This table covers 17 films with (11-20) faces. For each of them it gives the surface energy and band gap. The values come from PBEsol calculations run in VASP 6.6.1.

```
crystal	crystal structure	film	surface energy (J/m²)	band gap (eV)
MnZnTe2(11-20)	R3m	4.3 Å	0.316	0.51
Mg2Cd3Te5(11-20)	R3m	6.9 Å	0.329	1.82
Zn4CdSe5(11-20)	R3m	6.1 Å	0.400	1.80
KCrS2(11-20)	R-3m	3.6 Å	0.401	0.00
TlAuP2(11-20)	R3m	8.1 Å	0.442	0.00
Zn4HgS5(11-20)	R3m	5.8 Å	0.452	1.95
In2PN(11-20)	P3m1	7.6 Å	0.473	0.66
GaIn4As3P2(11-20)	R3m	8.4 Å	0.529	1.06
Cd3Se2S(11-20)	P-3m1	7.9 Å	0.540	0.58
GaInBP3(11-20)	P3m1	5.6 Å	0.562	0.00
Si3Ge2C(11-20)	P3m1	5.4 Å	0.826	0.00
Mg4SiGe(11-20)	R-3m	11.2 Å	0.886	0.16
CrFeTe2(11-20)	P-3m1	6.0 Å	0.950	0.00
ScInO3(11-20)	P6_3/mmc	3.4 Å	0.971	2.49
CaMgS2(11-20)	R-3m	5.7 Å	1.023	1.48
LaLuY2O6(11-20)	P3m1	5.5 Å	1.360	2.70
ScGaN2(11-20)	R3m	9.9 Å	1.443	1.67
```

ScGaN2(11-20) has the highest surface energy of the table, 1.443 J/m². MnZnTe2(11-20) has the lowest, 0.316 J/m². The band gaps and the surface energies of these crystals appear unrelated.